I calculated the substitution energy and distance to the site's neighbours of 13 indium-doped crystals with PET-MAD-S 1.6, using UPET 0.3.1, and collected the results in the table below.

```
crystal	crystal structure	defect	substitution energy (eV)	mean distance to neighbours (Å)
RhO2	P4_2/mnm	In-doped, cell of 24 atoms	-0.6	2.0782
SiC	P6_3mc	In-doped, cell of 48 atoms	4.2	2.1084
Si3Ge11	Cm	In-doped, cell of 28 atoms	0.4	2.5707
Cu	fcc	In-doped, cell of 27 atoms	0.4	2.6132
Si3Ge	R-3	In-doped, cell of 32 atoms	0.4	2.6512
AlCo2Si2	P-3m1	In-doped, cell of 45 atoms	1.7	2.6605
Mg2Zn4Te3S3	Cm	In-doped, cell of 36 atoms	0.9	2.6777
Al3Pt2	P-3m1	In-doped, cell of 45 atoms	1.3	2.6844
MoSi2	P6_222	In-doped, cell of 27 atoms	1.8	2.7117
CdPbSeS	R3m	In-doped, cell of 28 atoms	0.6	2.7537
Al7Cu	C2/m	In-doped, cell of 24 atoms	0.8	2.8699
CaAl2	cubic Laves	In-doped, cell of 24 atoms	-0.1	2.9197
Nb3Sn	Pm-3n	In-doped, cell of 32 atoms	0.7	2.9697
```

The substitution energy ranges from −0.6 eV for In-doped RhO2 up to 4.2 eV for In-doped SiC. The substitution energy and the distance to the site's neighbours do not follow each other in any clear way here. Averaged over the 5 crystals that contain silicon, the substitution energy is 1.7 eV. For the rest it is 0.5 eV.

These are neutral defects. Any atom added or removed is taken from or given to the pure element.